The workflow computed volume per atom, density and formation energy for 8 crystals of space group P3m1 that contain arsenic. It used r2SCAN as the method and the unnamed code as the program. The results are collected in the following table. The mean atomic mass is not a calculated result. It follows directly from the chemical formula.

```json
[
  {"crystal": "Al2InSb2As", "volume per atom (Å³)": 28.98, "density (g/cm³)": 4.654, "mean atomic mass (u)": 81, "formation energy (eV/atom)": -0.30},
  {"crystal": "AlGa3In2As6", "volume per atom (Å³)": 24.65, "density (g/cm³)": 5.139, "mean atomic mass (u)": 76, "formation energy (eV/atom)": -0.43},
  {"crystal": "In6Sb2As3P", "volume per atom (Å³)": 24.32, "density (g/cm³)": 6.759, "mean atomic mass (u)": 99, "formation energy (eV/atom)": -0.11},
  {"crystal": "Ga3As2P", "volume per atom (Å³)": 21.89, "density (g/cm³)": 4.932, "mean atomic mass (u)": 65, "formation energy (eV/atom)": -0.47},
  {"crystal": "Ga6Sb2As3P", "volume per atom (Å³)": 20.19, "density (g/cm³)": 6.289, "mean atomic mass (u)": 76, "formation energy (eV/atom)": -0.02},
  {"crystal": "Al6Sb2As3P", "volume per atom (Å³)": 19.54, "density (g/cm³)": 4.683, "mean atomic mass (u)": 55, "formation energy (eV/atom)": -0.18},
  {"crystal": "VAlAsN", "volume per atom (Å³)": 16.34, "density (g/cm³)": 4.238, "mean atomic mass (u)": 42, "formation energy (eV/atom)": -0.52},
  {"crystal": "Ga3AsN4", "volume per atom (Å³)": 12.51, "density (g/cm³)": 5.645, "mean atomic mass (u)": 43, "formation energy (eV/atom)": -0.14}
]
```

- The volume per atom and the mean atomic mass mostly rise together. Where the volume per atom is larger, the mean atomic mass is usually higher too.
- Al2InSb2As and In6Sb2As3P are an example of an exception. Although the volume per atom of Al2InSb2As is larger, at 28.98 Å³ against 24.32 Å³, its mean atomic mass is lower, at 81 u against 99 u.
- The largest volume per atom in the table is that of Al2InSb2As, 28.98 Å³. The smallest is that of Ga3AsN4, 12.51 Å³.
- AlGa3In2As6 and In6Sb2As3P have nearly the same volume per atom, 24.65 Å³ and 24.32 Å³. Their mean atomic mass differs clearly, with 76 u for AlGa3In2As6 and 99 u for In6Sb2As3P.
- Going down the group in the series Al6Sb2As3P 19.54 Å³, Ga6Sb2As3P 20.19 Å³, In6Sb2As3P 24.32 Å³, the volume per atom increases at every step.